**Single layers that contain sulfur compared by electron affinity and ionisation energy**

Calculated values of electron affinity and ionisation energy for 6 single layers that contain sulfur are collected in the table. The calculations used PBEsol in PySCF. The crystal structures were relaxed beforehand with another method, PBE+D3(BJ).

```
crystal	electron affinity (eV)	ionisation energy (eV)
HfTiS4	5.9	6.2
PtS2	4.4	6.2
MoS2	4.2	6.0
As2S3	3.9	5.9
WS2	3.6	5.6
MoSeS	3.9	5.5
```

A tendency is clear: where the electron affinity is larger, the ionisation energy is mostly higher too. Compare MoSeS with WS2: MoSeS has the larger electron affinity, 3.9 eV against 3.6 eV, and still its ionisation energy (5.5 eV) is lower than that of WS2 (5.6 eV).